### Change in volume per atom and distance to the site's neighbours of point defects in crystals that contain lanthanum

I ran SevenNet-l3i5 calculations in SevenNet for 11 point defects in crystals that contain lanthanum. The table gives their change in volume per atom and distance to the site's neighbours.

```
crystal	crystal structure	defect	change in volume (%)	mean distance to neighbours (Å)
Ba2LaTaO6	R-3	S-doped, cell of 30 atoms	3.26	2.5281
LaY3O6	P3m1	Ca-doped, cell of 40 atoms	0.49	2.3131
LaBr3	P6_3/m	S-doped, cell of 24 atoms	-0.59	2.8381
Ba2LaRuO6	P-1	Cl-doped, cell of 40 atoms	2.04	2.3615
LaRu3Si2	P6/mmm	8.33% Ga	0.61	2.5986
La3InN	P4/mmm	16.7% Bi, −1.2% biaxial strain in the (001) plane	0.22	3.6516
LaPd2Sb2	P4/nmm	12.5% Li	0.34	2.7430
LiLaSO	P4/nmm	25% Hf	-4.68	2.0880
LaCrSb3	Pbcm	12.5% V	0.00	2.8030
LaLuSO2	P3m1	Ca-doped, +1.5% biaxial strain in the (0001) plane, cell of 35 atoms	0.63	2.4005
BaLa2PdO5	P4/mbm	Fe-doped, cell of 36 atoms	-0.49	1.9789
```

There is no clear link between distance to the site's neighbours and change in volume per atom among these crystals. The largest change in volume per atom belongs to S-doped Ba2LaTaO6, with 3.26 %. The smallest belongs to LiLaSO with 25% Hf, with −4.68 %. The mean change in volume per atom is 1.60 % for the 3 crystals that contain barium. It is −0.37 % for all others.